Maximum zone-centre phonon frequency without LO shift, volume per atom and band gap of crystals that contain aluminium

Below are maximum zone-centre phonon frequency without LO shift, volume per atom and band gap of 10 crystals that contain aluminium. None of the values is measured. They were computed in VASP 6.6.1 with PBE+rVV10L. Mean atomic mass comes from the chemical formula, not from the calculations.

| crystal | structure | max. phonon at Γ, no LO shift (cm⁻¹) | volume per atom (Å³) | band gap (eV) | mean atomic mass (u) |
|---|---|---|---|---|---|
| TaAl | P4/mmm | 300.8 | 16.72 | 0.0 | 104 |
| AlInSbAs | P3m1 | 334.7 | 29.45 | 0.0 | 85 |
| AlCu | P4/mmm | 254.6 | 13.46 | 0.0 | 45 |
| InAlN2 | P3m1 | 697.6 | 13.15 | 0.8 | 42 |
| TiAl | P4/mmm | 307.0 | 16.11 | 0.0 | 37 |
| CaAlSi | P-6m2 | 447.1 | 22.13 | 0.0 | 32 |
| AlBAsN | R3m | 846.0 | 12.57 | 0.3 | 32 |
| GaAlN2 | P3m1 | 689.6 | 11.12 | 2.7 | 31 |
| ScAlN2 | P3m1 | 658.7 | 12.50 | 3.1 | 25 |
| AlBN2 | P3m1 | 1005.7 | 8.31 | 4.2 | 16 |

The highest maximum zone-centre phonon frequency without LO shift belongs to AlBN2, at 1005.7 cm⁻¹. The lowest belongs to AlCu, at 254.6 cm⁻¹. Sorting by maximum zone-centre phonon frequency without LO shift roughly sorts by band gap too. The crystals with a higher maximum zone-centre phonon frequency without LO shift mostly show a larger band gap. Not every pair fits. For AlBAsN, the maximum zone-centre phonon frequency without LO shift is 846.0 cm⁻¹, higher than the 658.7 cm⁻¹ of ScAlN2. Its band gap of 0.3 eV is smaller than the 3.1 eV of ScAlN2. By maximum zone-centre phonon frequency without LO shift, InAlN2 and GaAlN2 are almost equal, at 697.6 cm⁻¹ and 689.6 cm⁻¹. By band gap, they are not, at 0.8 eV and 2.7 eV. Mean maximum zone-centre phonon frequency without LO shift: 779.5 cm⁻¹ for the 5 crystals that contain nitrogen, 328.8 cm⁻¹ for all others.